**Crystals that contain aluminium: calculated volume per atom and density**

For 11 crystals that contain aluminium, the table shows the volume per atom and density. These were obtained from MACE-MPA-0 calculations in MACE 0.3.16.

\begin{tabular}{lrrr}
\hline
crystal & structure & volume per atom (Å³) & density (g/cm³) \\
\hline
AlRu5 & P-6m2 & 13.943 & 10.567 \\
Lu2AlGa2N5 & I4mm & 11.265 & 8.644 \\
AlNi3 & P-6m2 & 11.673 & 7.222 \\
ScAl2BiO6 & I-42m & 10.377 & 6.463 \\
TiAl2BiO6 & R3 & 10.716 & 6.304 \\
Al2RuN3 & Pmmn & 8.833 & 6.174 \\
Al2Ni2CuAg & Amm2 & 15.659 & 6.058 \\
Sc3AlInN5 & Imm2 & 11.214 & 5.134 \\
Ti2AlGa & Pmmm & 15.876 & 5.032 \\
ScAlN2 & Imma & 10.105 & 4.106 \\
AlSbO4 & I-4 & 19.480 & 3.022 \\
\hline
\end{tabular}

The density of AlRu5 is 10.567 g/cm³, the highest in the table. The density of AlSbO4 is 3.022 g/cm³, the lowest. No clear link between the density and the volume per atom can be seen here. Density is the mean atomic mass divided by the volume per atom. With mass in u and volume in Å³, the quotient is multiplied by 1.6605 to give g/cm³. Al2RuN3 and Al2Ni2CuAg have nearly the same density, 6.174 g/cm³ and 6.058 g/cm³. Their volume per atom differs clearly, 8.833 Å³ against 15.659 Å³.